**Data on minimum direct gap and effective electron mass for crystals that contain zinc**

Using Quantum ESPRESSO 7.5 with rSCAN, we calculated the minimum direct gap and effective electron mass of 8 crystals that contain zinc, and the results are collected in the table. Prior to these calculations, r2SCAN was used to relax the structures. The mean atomic mass needs no calculation beyond the formula itself.

```
crystal                   minimum direct gap (eV)  mean atomic mass (u)  electron mass (mₑ)
KZnF3 (cubic perovskite)                      6.6                 32.29                0.46
MgZnSi2O6 (C2/c)                              4.9                 24.18                0.46
MgTi2ZnO6 (C2/c)                              4.2                 28.14                2.56
ZnS (wurtzite)                                2.7                 48.72                0.19
MgZnO2 (P3m1)                                 2.3                 30.42                0.28
CaZn3O4 (Amm2)                                1.7                 37.53                0.26
Mg2ZnCdO4 (P3m1)                              1.2                 36.30                0.30
Zn3CdO4 (Amm2)                                0.7                 46.57                0.15
```

Values of effective electron mass range from 0.15 mₑ for Zn3CdO4 up to 2.56 mₑ for MgTi2ZnO6. Sorting by mean atomic mass shows a tendency: the higher the mean atomic mass, the smaller the effective electron mass, with some departures. Consider KZnF3 and MgZnO2. Although the mean atomic mass of KZnF3 is higher (32.29 u against 30.42 u), its effective electron mass is larger: 0.46 mₑ against 0.28 mₑ.